Here we look at 12 films with (110) faces. For each one, the minimum direct gap, electron affinity and ionisation energy were calculated with HSE06@PBE, using GPAW. These calculations start from crystal structures that had been relaxed with another method, namely LDA.

```
crystal        crystal structure                     film  minimum direct gap (eV)  electron affinity (eV)  ionisation energy (eV)
CdF2(110)               fluorite                    7.5 Å                     5.37                   3.841                     9.0
Ta2O5(110)                  Cmmm                    3.7 Å                     4.78                   3.180                     7.9
ZrHfO4(110)               I4_1/a                    3.5 Å                     5.64                   1.615                     7.1
MgO(110)                       –   8 Å, Mg at the surface                     4.72                   2.290                     6.8
RbBr(110)              CsCl type                    5.6 Å                     4.87                   1.228                     6.1
Mg3ZnS4(110)              P4/mmm                   12.7 Å                     2.67                   3.515                     5.9
CdTe(110)            zinc blende                    9.1 Å                     2.22                   3.419                     5.6
Na2S(110)           antifluorite                   15.8 Å                     3.44                   2.018                     5.4
PbSe(110)              rock salt                    8.7 Å                     1.57                   3.411                     4.9
CaO(110)               rock salt                   13.3 Å                     3.65                   1.196                     4.9
K2Se3(110)                Cmc2_1                   12.0 Å                     1.73                   3.062                     4.8
KNa2TlH4(110)                  –  10 Å, Tl at the surface                     2.19                   1.607                     3.8
```

The minimum direct gap ranges from 1.57 eV for PbSe(110) up to 5.64 eV for ZrHfO4(110). As a rule, crystals with a larger minimum direct gap also have a higher ionisation energy, though there are exceptions. Compared with CdTe(110), CaO(110) has the larger minimum direct gap (3.65 eV against 2.22 eV), yet its ionisation energy of 4.9 eV is lower than the 5.6 eV of CdTe(110).